The volume per atom and density of 19 elemental crystals were determined by LDA calculations in ABINIT and are presented below.

| crystal | structure | volume per atom (Å³) | density (g/cm³) |
|---|---|---|---|
| Fe | hcp | 9.56 | 9.70 |
| Ti | bcc | 15.94 | 4.99 |
| I | Cmce | 36.77 | 5.73 |
| C | P6_3/mmc | 5.50 | 3.63 |
| As | R-3m | 20.37 | 6.11 |
| Si | Pm-3m | 15.62 | 2.99 |
| Cu | Cmcm | 11.42 | 9.24 |
| P | Imma | 14.97 | 3.44 |
| Bi | bcc | 29.90 | 11.61 |
| Sn | I4_1/amd | 26.11 | 7.55 |
| Ag | hcp | 16.09 | 11.13 |
| P | R-3m | 15.03 | 3.42 |
| Hf | hcp | 20.84 | 14.22 |
| Sb | bcc | 25.35 | 7.98 |
| Be | hcp | 7.59 | 1.97 |
| Sn | diamond | 33.80 | 5.83 |
| Pt | hcp | 14.83 | 21.84 |
| I | Fmmm | 35.49 | 5.94 |
| Zn | hcp | 13.40 | 8.10 |

A comparison of the density with the volume per atom yields no discernible pattern across this set. Density is obtained as the ratio of mean atomic mass to volume per atom. When these are expressed in u and Å³, respectively, the ratio is multiplied by 1.6605 to yield g/cm³. Among the crystals considered, I (Cmce) has the largest volume per atom (36.77 Å³), while C has the smallest (5.50 Å³).